# Calculated density and mean nearest-neighbour distance of crystals of space group Pm

For 10 crystals of space group Pm, the table gives the density and mean nearest-neighbour distance as calculated with MACE-MPA-0 in MACE.

| crystal | density (g/cm³) | mean nearest-neighbour distance (Å) |
|---|---|---|
| Ga2InBN4 | 6.043 | 1.778 |
| Ga2B2SbAsN2 | 5.607 | 1.824 |
| TiSn2Pb3O9 | 8.360 | 2.079 |
| YSc2Ga3N6 | 5.779 | 2.103 |
| GeSn2C | 6.573 | 2.275 |
| Y4Sc2AlInN8 | 5.614 | 2.282 |
| CoNi6PtSi4 | 8.711 | 2.324 |
| Si3Ge | 3.092 | 2.377 |
| Sb3As5Te6 | 6.205 | 2.842 |
| Ge4BiSb3Te10 | 6.026 | 2.853 |

CoNi6PtSi4 has the highest density in the table (8.711 g/cm³), and Si3Ge has the lowest density (3.092 g/cm³). No consistent trend links the mean nearest-neighbour distance to the density among the crystals listed. The density separates TiSn2Pb3O9 (8.360 g/cm³) clearly from YSc2Ga3N6 (5.779 g/cm³), even though their values of mean nearest-neighbour distance are nearly equal at 2.079 Å and 2.103 Å. Averaged over the 3 crystals that contain germanium, the density is 5.230 g/cm³, compared with 6.617 g/cm³ for the rest.